Crystals that contain aluminium, with minimum direct gaps

This table holds calculated minimum direct gaps for 15 crystals that contain aluminium. The method is HSE06@PBE, and the program is GPAW 26.7.0. The geometries come from an earlier relaxation with PBEsol, not from the method used for the values. Unlike the other columns, the mean atomic mass is taken from the formula alone.

| crystal | mean atomic mass (u) | minimum direct gap (eV) |
|---|---|---|
| AlB3N4 (P3m1) | 14.43 | 6.50 |
| TaAlO4 (Cmc2_1) | 45.32 | 5.03 |
| Al2GaN3 (Cmc2_1) | 27.62 | 4.69 |
| AlAgO2 (R-3m) | 41.71 | 4.16 |
| YAlInN3 (C2/m) | 45.45 | 2.92 |
| Al3InP4 (Pm) | 39.96 | 2.48 |
| Al3GaIn2P6 (P-4m2) | 47.18 | 2.34 |
| Al3GaP4 (P-43m) | 34.32 | 2.31 |
| AlGa2InP4 (Pm) | 50.64 | 2.23 |
| AlIn2P3 (Cm) | 58.26 | 2.18 |
| Al4AsP3 (Pm) | 34.47 | 2.14 |
| AlGaIn3P5 (Cm) | 59.60 | 1.98 |
| Al5InSb6 (P3m1) | 81.69 | 1.19 |
| AlGaSbP (Pm) | 62.36 | 1.13 |
| AlGa4InAs6 (R3) | 72.52 | 1.07 |

- Crystals with a larger minimum direct gap mostly have a lower mean atomic mass.
- TaAlO4 and Al3GaP4 go against this. TaAlO4 has the larger minimum direct gap, 5.03 eV to 2.31 eV, while its mean atomic mass of 45.32 u is higher than the 34.32 u of Al3GaP4.
- The minimum direct gap ranges from 1.07 eV for AlGa4InAs6 up to 6.50 eV for AlB3N4.
- Mean minimum direct gap: 4.70 eV for the 3 crystals that contain nitrogen, 2.35 eV for all others.